The table lists the Poisson's ratio, shear modulus and transverse speed of sound of 13 crystals that contain scandium, calculated at the SevenNet-0 level with SevenNet 0.13.0. The mean atomic mass is not a computed quantity but follows directly from the chemical formula.

```
crystal	structure	Poisson's ratio	shear modulus (GPa)	mean atomic mass (u)	transverse speed of sound (km/s)
Sr2ScTaO6	P4/mmm	0.27	82.4	49.71	3.7
Y6ScInN8	C2/m	0.28	82.5	50.33	3.8
Sc2Ge2Te5	Cm	0.28	18.3	97.02	1.8
ScGeSbTe4	Cmme	0.28	20.2	107.11	1.9
LiScF4	R-3m	0.31	25.2	21.31	2.9
ScInSi2O7	C2/c	0.32	61.7	29.81	3.9
YScSi2O7	C2/m	0.32	57.1	27.46	4.0
YScSiGeO7	P1	0.33	50.6	31.51	3.5
Sc2GaInO6	P-6m2	0.33	60.9	37.04	3.5
LuScTe2	R-3m	0.35	19.1	118.78	1.6
ScNiSb	half-Heusler	0.35	31.2	75.14	2.2
ScTi6Sn6	P6/mmm	0.37	24.3	80.34	2.0
Sc2In4O9	Cm	0.38	41.3	46.21	2.6
```

Crystals with a higher shear modulus tend to have a higher transverse speed of sound. A counterexample is given by Sr2ScTaO6 and YScSi2O7. With a shear modulus of 82.4 GPa, Sr2ScTaO6 exceeds YScSi2O7 (57.1 GPa) in this respect, but its transverse speed of sound, 3.7 km/s, is lower than the 4.0 km/s found for YScSi2O7. For the 3 entries that contain tellurium, the mean transverse speed of sound amounts to 1.8 km/s, as against 3.2 km/s for the rest. Of all entries, YScSi2O7 shows the highest transverse speed of sound, 4.0 km/s, whereas the transverse speed of sound of LuScTe2, 1.6 km/s, is the lowest.